## Computed minimum direct gaps of crystals of space group Cm

The minimum direct gaps in the following table were computed in GPAW 26.7.0 with PBE0@PBE, for 7 crystals of space group Cm. Before these calculations, the structures had been relaxed with PBE. The mean atomic mass column does not come from the calculations but from the chemical formula.

```
crystal    minimum direct gap (eV)  mean atomic mass (u)
SiO2                         8.070                    20
Ta2O5                        5.687                    63
YAl3N4                       4.785                    28
HfIn2GeO7                    4.732                    54
ZnSn2PbO6                    4.063                    61
GaInO3                       3.325                    47
GaInN2                       1.893                    53
```

Knowing the mean atomic mass of one of these crystals doesn't tell you much about its minimum direct gap. For the 3 crystals that contain indium, the average minimum direct gap is 3.317 eV. For all the others it is 5.651 eV.